For 7 crystals that contain copper, the mean nearest-neighbour distance, formation energy and density were computed at the PET-OMat-S level in UPET and are listed here.

| crystal | structure | mean nearest-neighbour distance (Å) | formation energy (eV/atom) | density (g/cm³) |
|---|---|---|---|---|
| Cs2MnCuI6 | P-3m1 | 3.105 | -0.914 | 4.744 |
| Al2NiCu5 | Pn-3m | 2.510 | -0.221 | 7.336 |
| Cu2AuAsSe3S | Cm | 2.369 | -0.071 | 6.116 |
| CuAu2 | P-3m1 | 2.673 | -0.014 | 15.690 |
| NiCu4AgSn2 | Pm | 2.628 | 0.009 | 9.114 |
| MnCu4Sn | R3m | 2.607 | 0.050 | 8.304 |
| Cu3Ag | Pmmn | 2.581 | 0.082 | 9.290 |

At the top of the range for formation energy was Cu3Ag with 0.082 eV/atom. At the bottom was Cs2MnCuI6 with -0.914 eV/atom. There was a general trend in the table for the formation energy to be higher when the density was higher. Comparing CuAu2 with MnCu4Sn gave an exception. CuAu2 had a higher density, 15.690 g/cm³ against 8.304 g/cm³, and still a formation energy that was lower, -0.014 eV/atom against 0.050 eV/atom. These calculations said nothing about whether each crystal can be made. Some are known only on paper.